## Outward shift of the neighbours, defect formation energy, maximum shift of a host atom and density of states near the Fermi level across point defects in crystals that contain antimony

Let's look at 9 point defects in crystals that contain antimony. We use VASP 6.6.1 with PBEsol to calculate their outward shift of the neighbours, defect formation energy, maximum shift of a host atom and density of states near the Fermi level, and the table sums them up.

```
crystal    crystal structure                                                       defect  mean outward shift of neighbours (Å)  defect formation energy (eV)  max. shift of a host atom (Å)  DOS within 0.4 eV of the Fermi level (states/eV per atom)
Ga2SbP                  P3m1          Ga vacancy (next to 3 P and 1 Sb), cell of 35 atoms                                 -0.19                           2.1                           0.52                                                        0.2
InBSbN                   R3m                          Sb-on-In antisite, cell of 28 atoms                                  0.22                           1.9                           0.23                                                        0.2
Cu8Sb3As                P4mm                   Sb vacancy (site 2 of 3), cell of 23 atoms                                  0.00                           1.7                           0.07                                                        0.3
AlGa2Sb2P               P3m1  Al-on-Sb antisite (next to 1 Al and 3 Ga), cell of 24 atoms                                 -0.08                           1.6                           0.12                                                        0.2
Ti3Sb                  Pm-3n                                 Ti vacancy, cell of 31 atoms                                  0.01                           1.5                           0.22                                                        1.4
AlInSbN                 P3m1            Sb-on-In antisite (3-fold site), cell of 32 atoms                                  0.06                           1.3                           0.06                                                        0.2
CdSnSb2                 P3m1                          Sb-on-Sn antisite, cell of 36 atoms                                  0.06                           0.7                           0.10                                                        0.3
AlSb                      P1            Al-on-Sb antisite (site 1 of 5), cell of 30 atoms                                 -0.11                           0.4                           0.27                                                        0.5
Ru3Sb             Cu3Au type                          Sb-on-Ru antisite, cell of 32 atoms                                  0.05                           0.3                           0.18                                                        1.4
```

- The Ga vacancy in Ga2SbP has the highest defect formation energy in the table, 2.1 eV, and the Sb-on-Ru antisite in Ru3Sb has the lowest, 0.3 eV.
- When the density of states near the Fermi level goes up, the defect formation energy mostly goes down.
- Take the Sb vacancy in Cu8Sb3As and the Sb-on-In antisite in AlInSbN. The density of states near the Fermi level of the Sb vacancy in Cu8Sb3As is higher, 0.3 states/eV per atom against 0.2 states/eV per atom, but its defect formation energy, 1.7 eV, is higher than that of the Sb-on-In antisite in AlInSbN, 1.3 eV.

These are neutral defects, and the energies assume atoms are exchanged with the pure elements.